Below are 13 crystals of space group Cmcm that contain silver, each with its formation energy and density as calculated with PET-OMAD-S in UPET.

```
crystal        formation energy (eV/atom)  density (g/cm³)
MgZnAg                              -0.01            6.353
NaAgS                               -0.57            4.386
K2AgP                               -0.34            3.304
CaAg                                -0.31            4.777
Cs2InAgBr3Cl3                       -1.34            4.549
MgZn3Ag2                            -0.04            7.659
AgHgS                                0.10            8.144
TaAgS3                              -0.75            7.146
RbAg2I3                             -0.74            5.056
Cu2AgSn                              0.02            9.605
Zr2Ag                               -0.03            8.030
AgAuS                                0.07            9.428
CuAgS                               -0.10            6.393
```

Ranking the crystals by formation energy and by density gives broadly similar orders, with a higher formation energy usually meaning a higher density. The tendency does not hold between CaAg and TaAgS3: the formation energy is -0.31 eV/atom for CaAg and -0.75 eV/atom for TaAgS3, but the density is 4.777 g/cm³ for CaAg and 7.146 g/cm³ for TaAgS3, so CaAg has the lower density. Of all entries, Cu2AgSn reaches the highest density (9.605 g/cm³), while K2AgP shows the lowest (3.304 g/cm³).